Crystals that contain niobium, calculated Debye temperature, minimum optical phonon frequency, elastic constant C13 and mean nearest-neighbour distance

The following table contains calculated Debye temperature, minimum optical phonon frequency, elastic constant C13 and mean nearest-neighbour distance for 7 crystals that contain niobium. The calculations used r2SCAN as implemented in VASP.

```
crystal          elastic Debye temperature (K)  min. optical phonon at Γ (cm⁻¹)  C13 (GPa)  mean nearest-neighbour distance (Å)
NbSiBi (P4/nmm)                         368.70                            81.68         74                                 2.74
NbSi2 (I4/mmm)                          672.14                           257.20        102                                 2.69
NbSiAs (P4/nmm)                         494.36                           100.98         84                                 2.61
NbN (WC type)                           783.94                           520.64        139                                 2.25
NbN (I4_1md)                            813.25                           220.18        147                                 2.24
KNbO3 (R3m)                             452.87                           187.04         63                                 2.07
NbPbAsO6 (P312)                         371.93                           -43.27         66                                 1.94
```

Where the Debye temperature is higher, the elastic constant C13 is mostly higher too. KNbO3 and NbSiBi are one exception. KNbO3 has the higher Debye temperature of the two, 452.87 K compared with 368.70 K, while its elastic constant C13, 63 GPa, is lower than that of NbSiBi, 74 GPa. NbN (I4_1md) has the highest elastic constant C13 in the table, 147 GPa. The lowest value, 63 GPa, belongs to KNbO3.

In the table of phonon frequencies, negative values denote imaginary frequencies. An imaginary frequency indicates that the structure is not stable in this form.